## A comparison of mean nearest-neighbour distance, density of states near the Fermi level and density across crystals of space group Cmmm

Listed below are 7 crystals of space group Cmmm, each with its mean nearest-neighbour distance, density of states near the Fermi level and density, all calculated with PBE as implemented in SIESTA 5.4.2.

```
crystal    mean nearest-neighbour distance (Å)  DOS within 0.2 eV of the Fermi level (states/eV per atom)  density (g/cm³)
Ti2AlCu                                 2.7314                                                      1.100              5.0
BiSbSe2O2                               2.4106                                                      0.504              6.4
VWO4                                    1.9673                                                      0.431              7.6
ScTi3C4                                 2.1839                                                      0.281              4.6
VW3                                     2.6806                                                      0.487             16.1
Ni5Ge3                                  2.4419                                                      0.611              8.7
Ni5Si3                                  2.3721                                                      0.468              7.1
```

The table shows a broad tendency for the mean nearest-neighbour distance to follow the density of states near the Fermi level: where the density of states near the Fermi level is higher, the mean nearest-neighbour distance is usually larger too. BiSbSe2O2 departs from this trend. Its density of states near the Fermi level is higher than that of VW3 (0.504 states/eV per atom against 0.487 states/eV per atom), yet its mean nearest-neighbour distance is smaller (2.4106 Å against 2.6806 Å). Of the crystals listed, Ti2AlCu has the largest mean nearest-neighbour distance, at 2.7314 Å, and VWO4 the smallest mean nearest-neighbour distance, at 1.9673 Å.